**Crystals that contain platinum and their calculated net spin moments per atom**

Using FLEUR MaX-R8.1 with PBEsol, we computed the net spin moments per atom of 9 crystals that contain platinum, and the table reports the results. The mean atomic mass in the table is not a result of the calculations but follows directly from the formula.

```
crystal     structure  mean atomic mass (u)  net moment per atom (μB)
Fe6CoNi2Pt       P4mm                    71                     1.899
Co7Pt           Fm-3m                    76                     1.489
Fe2CoPt        I4/mmm                    91                     1.771
MnFe3Pt2       P4/mmm                   102                     2.007
Ni2PdPt          Pmmm                   105                     0.508
Fe3CoPt3           Cm                   116                     1.577
FeCoPt2          Pmmm                   126                     1.381
CoPt5Si2Ge       Amm2                   129                     0.000
YFePt4          P-6m2                   154                     0.457
```

In general, the mean atomic mass is lower where the net spin moment per atom is larger, with some exceptions. MnFe3Pt2 runs against this trend. Its net spin moment per atom is larger than that of Co7Pt (2.007 μB against 1.489 μB), yet its mean atomic mass is higher (102 u against 76 u).